## Distance to the site's neighbours and change in volume per atom of tin-doped crystals, a worked exercise

Consider the following 12 tin-doped crystals. Their distance to the site's neighbours and change in volume per atom were calculated using UPET at the PET-OMat-S+D3(BJ) level, and the results are given in the table.

| crystal | crystal structure | defect | mean distance to neighbours (Å) | change in volume (%) |
|---|---|---|---|---|
| GeC7 | P-43m | Sn-doped, cell of 64 atoms | 1.9353 | 1.4 |
| NbInO4 | P2/c | Sn-doped, cell of 24 atoms | 2.0920 | 0.6 |
| MgZn4O5 | I4/mmm | Sn-doped, cell of 50 atoms | 2.3220 | 2.6 |
| GaInP2 | I-42d | Sn-doped, cell of 32 atoms | 2.5118 | 1.5 |
| GaInS2 | R3m | Sn-doped, cell of 28 atoms | 2.6083 | 1.8 |
| Ga2SeS | P-6m2 | Sn-doped, cell of 32 atoms | 2.6101 | 0.9 |
| InAgSe2 | I-42d | Sn-doped, cell of 32 atoms | 2.6225 | 0.4 |
| Ga2In2Se3S | P3m1 | Sn-doped, cell of 32 atoms | 2.6539 | 1.4 |
| CdTe | wurtzite | Sn-doped, cell of 36 atoms | 2.7843 | 0.3 |
| ZnIn2Te4 | I-4 | Sn-doped, −1.6% biaxial strain in the (001) plane, cell of 35 atoms | 2.8307 | 0.1 |
| Sb2Te3 | R-3m | Sn-doped, −1% biaxial strain in the (0001) plane, cell of 35 atoms | 3.0895 | 0.0 |
| Na3Sb | Cmcm | Sn-doped, −1.2% biaxial strain in the (11-20) plane, cell of 32 atoms | 3.2445 | 0.3 |

At one end of the range of distances to the site's neighbours stands Sn-doped Na3Sb, with 3.2445 Å. At the other end is Sn-doped GeC7, with 1.9353 Å. Crystals with a larger distance to the site's neighbours tend, on the whole, to have a smaller change in volume per atom.

Compare Sn-doped GaInS2 with Sn-doped NbInO4. The distance to the site's neighbours of Sn-doped GaInS2 is larger (2.6083 Å against 2.0920 Å), while its change in volume per atom is larger (1.8 % against 0.6 %). Likewise, Sn-doped MgZn4O5 has a larger distance to the site's neighbours than Sn-doped GeC7 (2.3220 Å and 1.9353 Å respectively), while its change in volume per atom is larger (2.6 % and 1.4 %). Splitting the table, the mean distance to the site's neighbours is 2.9015 Å for the 3 crystals that contain tellurium and 2.5112 Å for the remaining ones.